This memo collects calculated gap between filled and empty levels, distance to the site's neighbours and change in volume per atom for 10 point defects in crystals that contain oxygen. The calculations were run with PBEsol in the unnamed plane-wave code.

```json
[
  {"crystal": "Ta2O5", "crystal structure": "C2/c", "defect": "Ge-doped, cell of 28 atoms", "gap between filled and empty levels (eV)": 0.04, "mean distance to neighbours (Å)": 1.92, "change in volume (%)": -1.726},
  {"crystal": "LiNb3O8", "crystal structure": "Cmcm", "defect": "Pt-doped, cell of 48 atoms", "gap between filled and empty levels (eV)": 0.00, "mean distance to neighbours (Å)": 1.96, "change in volume (%)": -0.656},
  {"crystal": "ZnAl2O4", "crystal structure": "spinel", "defect": "As-doped, cell of 56 atoms", "gap between filled and empty levels (eV)": 2.53, "mean distance to neighbours (Å)": 2.11, "change in volume (%)": 1.734},
  {"crystal": "MgGaInO4", "crystal structure": "R3m", "defect": "Sn-doped, cell of 28 atoms", "gap between filled and empty levels (eV)": 0.00, "mean distance to neighbours (Å)": 2.14, "change in volume (%)": 1.043},
  {"crystal": "MgZn2O3", "crystal structure": "Pmm2", "defect": "12.5% Ag", "gap between filled and empty levels (eV)": 0.00, "mean distance to neighbours (Å)": 2.19, "change in volume (%)": 2.334},
  {"crystal": "Sr3Al2O6", "crystal structure": "I4/mmm", "defect": "S-doped, cell of 44 atoms", "gap between filled and empty levels (eV)": 1.47, "mean distance to neighbours (Å)": 2.21, "change in volume (%)": 3.726},
  {"crystal": "TiBi2O5", "crystal structure": "Cmc2_1", "defect": "S-doped, cell of 32 atoms", "gap between filled and empty levels (eV)": 2.49, "mean distance to neighbours (Å)": 2.23, "change in volume (%)": 3.118},
  {"crystal": "CuScO2", "crystal structure": "P6_3/mmc", "defect": "Se-doped, cell of 32 atoms", "gap between filled and empty levels (eV)": 1.73, "mean distance to neighbours (Å)": 2.25, "change in volume (%)": 1.678},
  {"crystal": "AlBiO3", "crystal structure": "R3c", "defect": "7.14% Sb", "gap between filled and empty levels (eV)": 2.72, "mean distance to neighbours (Å)": 2.34, "change in volume (%)": 0.154},
  {"crystal": "Y2O3", "crystal structure": "C2/m", "defect": "Gd-doped, cell of 45 atoms", "gap between filled and empty levels (eV)": 3.77, "mean distance to neighbours (Å)": 2.37, "change in volume (%)": 0.290}
]
```

The distance to the site's neighbours and the gap between filled and empty levels mostly move in the same direction. A crystal with a larger distance to the site's neighbours usually also has a larger gap between filled and empty levels. Compare S-doped Sr3Al2O6 and As-doped ZnAl2O4: the distance to the site's neighbours is larger for S-doped Sr3Al2O6 (2.21 Å as opposed to 2.11 Å), yet the gap between filled and empty levels of S-doped Sr3Al2O6 is smaller, at 1.47 eV against 2.53 eV.